**Calculated minimum direct gap, electron affinity and ionisation energy for films that contain tellurium**

Below you'll find 12 films that contain tellurium with their minimum direct gap, electron affinity and ionisation energy. These are calculated values. The method was r2SCAN, run in GPAW. The crystal structures had been relaxed beforehand with PBE, a different method from the one used here.

```
crystal	crystal structure	film	minimum direct gap (eV)	electron affinity (eV)	ionisation energy (eV)
BaCd2TeC(11-20)	P3m1	4.4 Å	0.9	2.609	3.4
Ge2PbTe3(11-20)	–	13 Å, Pb at the surface	0.7	3.584	4.3
Tl6TeO6(0001)	R-3	11.2 Å	2.0	2.561	4.5
CdGe2Te3(11-20)	–	13 Å, Cd at the surface	1.1	4.155	4.8
ZrGeTe4(110)	Cmc2_1	7.7 Å	0.5	4.380	4.9
GeTe(11-20)	R3m	16.9 Å	0.8	4.102	4.9
GaCuTe2(110)	I-42d	8.6 Å	1.2	3.867	5.0
InCuTe2(110)	I-42d	4.5 Å	1.1	3.834	5.0
ZnHgTeSe(11-20)	R3m	6.6 Å	1.5	4.085	5.6
CdTe(10-10)	wurtzite	16.2 Å	1.5	4.108	5.6
Mg3TeSeS(11-20)	P3m1	6.4 Å	2.9	2.983	5.9
MgCdTe2(11-20)	P3m1	7.0 Å	2.6	3.343	5.9
```

Crystals with a larger minimum direct gap mostly have a higher ionisation energy as well. It is a tendency, not a strict rule. Tl6TeO6(0001) and InCuTe2(110) go against this. Tl6TeO6(0001) has the larger minimum direct gap, 2.0 eV against 1.1 eV. Yet its ionisation energy is lower, 4.5 eV against 5.0 eV.